For 12 crystals that contain oxygen, the band gaps were calculated with RPBE using SIESTA. The results are collected in the following table. The crystal structures used in these calculations had previously been relaxed with PBEsol. The mean atomic mass requires no calculation of the crystal, as it is fixed by the chemical formula.

```
crystal    structure  band gap (eV)  mean atomic mass (u)
Ti2CO           R-3m           0.00                  30.9
VNiSbO6           Cc           0.45                  36.4
CuAgO           Cmme           0.33                  62.5
VO2           rutile           0.00                  27.6
SrZrO3      P6_3/mmc           3.39                  45.4
GeO2          P6_422           3.07                  34.9
LaNbO4         P-4m2           1.38                  49.3
CaWO4         I4_1/a           4.03                  48.0
KNbO3           P4mm           1.52                  36.0
TiVO4           Cmmm           0.00                  27.1
BaNb2PbO6     P4/mmm           0.00                  62.6
NbVO5             Cm           1.72                  32.0
```

In this table, the band gap shows no clear dependence on the mean atomic mass.